**Sheets that contain tantalum compared by work function and layer spacing**

The table lists the work function and layer spacing of 14 sheets that contain tantalum, calculated with PBE+D3(BJ) in the unnamed plane-wave code.

| crystal | form | work function (eV) | layer spacing (Å) |
|---|---|---|---|
| TaGaTe4 | 2 layers | 4.8 | 6.5730 |
| Ta2PdSe5 | 2 layers | 5.0 | 6.4554 |
| Ta3VSe8 | 2 layers | 4.9 | 6.3072 |
| TaMoSe4 | 3 layers | 5.4 | 6.3053 |
| TaSe2 | 4 layers | 5.4 | 6.1978 |
| TaSeS | 3 layers | 4.9 | 6.1913 |
| ZrHfTaSe6 | 2 layers | 5.0 | 6.0895 |
| Ta2NiS5 | 2 layers | 5.5 | 6.0304 |
| TaWS4 | 4 layers | 5.9 | 6.0009 |
| TaSnSe4 | 4 layers | 5.3 | 5.9318 |
| TaS2 | turned 180°, S over a hollow | 6.0 | 5.8795 |
| TaSn2SeS5 | 2 layers | 5.8 | 5.8493 |
| TaBiS4 | 4 layers | 6.1 | 5.8397 |
| Zr2HfTaS8 | 2 layers | 5.3 | 5.7635 |

In most pairs of crystals, the one with the larger layer spacing has the smaller work function. TaWS4 breaks the pattern relative to Zr2HfTaS8. Its layer spacing is larger (6.0009 Å against 5.7635 Å), and still its work function is larger (5.9 eV against 5.3 eV).